**Calculated minimum direct gaps of crystals of space group Cmcm**

In the table, 10 crystals of space group Cmcm are listed together with their minimum direct gaps, obtained from PBEsol calculations performed in FLEUR. The structures used here were not relaxed with the same method. They had been relaxed with PBE first. The mean atomic mass is listed for reference. It was not computed. It is fixed by the formula.

```
crystal	minimum direct gap (eV)	mean atomic mass (u)
SrCuBiSe3	1.124	99.5
CdSn2O5	0.512	53.7
K2CuAs	1.065	54.2
SrCuBiO3	1.344	68.0
SrCuBiS3	1.490	76.1
CaBi2O4	1.363	74.6
KZrCuS3	0.583	48.3
Li2AgSb	0.156	60.9
Si	0.519	28.1
CuBiSCl2	0.596	75.1
```

In this set, SrCuBiS3 has the largest minimum direct gap: 1.490 eV. Li2AgSb lies at the other end, with 0.156 eV. Now compare minimum direct gap and mean atomic mass. Crystals with a larger minimum direct gap mostly have a higher mean atomic mass as well. This is a tendency, not a strict rule.

Here is a case that breaks the rule. KZrCuS3 has a minimum direct gap of 0.583 eV, Li2AgSb one of 0.156 eV. So the minimum direct gap is larger for KZrCuS3. Its mean atomic mass is 48.3 u, though, and that is lower than 60.9 u for Li2AgSb. A further case is SrCuBiO3 versus CuBiSCl2. SrCuBiO3 has the larger minimum direct gap, 1.344 eV compared with 0.596 eV. Even so, its mean atomic mass is lower. It comes to 68.0 u, while CuBiSCl2 has 75.1 u. Take the series SrCuBiO3 1.344 eV, SrCuBiS3 1.490 eV, SrCuBiSe3 1.124 eV. One element is swapped for the next one down its group. The minimum direct gap changes, but not in one direction. Now group the crystals. Take the 3 that contain strontium. Their minimum direct gap averages 1.319 eV. For the rest, the average is 0.685 eV.